Crystals with the zinc-blende structure: computed band gap and mean nearest-neighbour distance

The table below lists the band gap and mean nearest-neighbour distance of 10 crystals with the zinc-blende structure, calculated with r2SCAN in GPAW 26.7.0. The mean atomic mass in the table is not a result of the calculations but follows directly from the formula.

\begin{tabular}{lrrr}
\hline
crystal & mean atomic mass (u) & band gap (eV) & mean nearest-neighbour distance (Å) \\
\hline
MoC & 54.0 & 0.0 & 2.020 \\
InS & 73.4 & 0.0 & 2.700 \\
CsF & 76.0 & 5.2 & 2.848 \\
InGe & 93.7 & 0.0 & 2.653 \\
WP & 107.4 & 0.0 & 2.333 \\
RhTe & 115.3 & 0.0 & 2.538 \\
TlCl & 119.9 & 3.5 & 3.079 \\
InI & 120.9 & 2.2 & 3.385 \\
HfGe & 125.6 & 0.4 & 2.631 \\
AuBr & 138.4 & 0.0 & 2.691 \\
\hline
\end{tabular}

The smallest mean nearest-neighbour distance is obtained for MoC (2.020 Å) and the largest mean nearest-neighbour distance for InI (3.385 Å). Mean nearest-neighbour distance and band gap follow each other loosely: the crystals with a larger mean nearest-neighbour distance are mostly those with a larger band gap. Exceptions exist, such as InS compared with HfGe. The mean nearest-neighbour distance of InS (2.700 Å) is larger than that of HfGe (2.631 Å), but its band gap (0.0 eV) is smaller than 0.4 eV.